**Results for crystals that contain iridium: mean nearest-neighbour distance and density of states near the Fermi level**

This table holds mean nearest-neighbour distance and density of states near the Fermi level of 9 crystals that contain iridium, each computed with PBE using GPAW 26.7.0.

```
crystal,mean nearest-neighbour distance (Å),DOS within 0.2 eV of the Fermi level (states/eV per atom)
PtIrSi2 (Pmn2_1),2.419,0.14
Pt3IrSi4 (Pm),2.429,0.25
Al2CoIr (P4/mmm),2.526,0.28
Al3Cu3Ir2 (P-6m2),2.473,0.41
Sr2PdIrO6 (I4/m),2.103,0.42
MnIrSb (half-Heusler),2.645,0.51
TiIrSi2 (Pmn2_1),2.485,0.53
CuAgIrRu (P3m1),2.659,0.80
FeNi2Ir (P-3m1),2.542,1.29
```

In most cases a higher density of states near the Fermi level comes with a larger mean nearest-neighbour distance. The comparison between Sr2PdIrO6 and Pt3IrSi4 breaks the pattern. The density of states near the Fermi level is 0.42 states/eV per atom for Sr2PdIrO6 and 0.25 states/eV per atom for Pt3IrSi4, but the mean nearest-neighbour distance of Sr2PdIrO6, 2.103 Å, is smaller than the 2.429 Å found for Pt3IrSi4.